The table below lists the minimum optical phonon frequency, Poisson's ratio, bulk modulus and formation energy of 8 crystals that contain arsenic, as calculated with PET-MAD-S 1.6+D3(BJ) in UPET.

\begin{tabular}{lrrrrr}
\hline
crystal & structure & min. optical phonon at Γ (cm⁻¹) & Poisson's ratio & bulk modulus (GPa) & formation energy (eV/atom) \\
\hline
Y5AlAs6 & P-6m2 & 36 & 0.381 & 61.6 & -1.309 \\
SrSiAs2 & I-42d & 65 & 0.322 & 52.5 & -0.776 \\
Al4As3P & Pmm2 & 89 & 0.257 & 72.5 & -0.624 \\
Al4SbAs3 & Amm2 & 56 & 0.263 & 63.9 & -0.471 \\
K4Ag2BiAs & Amm2 & 56 & 0.325 & 20.9 & -0.464 \\
Ga3SbAsP & Imm2 & 67 & 0.242 & 64.6 & -0.347 \\
SnAs2H22C16Br6F2 & P-1 & 28 & 0.306 & 9.5 & -0.277 \\
Ga2InSbAs2 & P3m1 & 38 & 0.273 & 55.4 & -0.272 \\
\hline
\end{tabular}

There is a tendency for bulk modulus and minimum optical phonon frequency to go together: a higher bulk modulus generally comes with a higher minimum optical phonon frequency. Not every pair fits, however. For Y5AlAs6 and K4Ag2BiAs the bulk modulus is 61.6 GPa and 20.9 GPa, and the minimum optical phonon frequency is 36 cm⁻¹ and 56 cm⁻¹, so the higher bulk modulus here goes with the lower minimum optical phonon frequency. Of all the crystals listed, Al4As3P has the highest minimum optical phonon frequency (89 cm⁻¹) and SnAs2H22C16Br6F2 the lowest (28 cm⁻¹).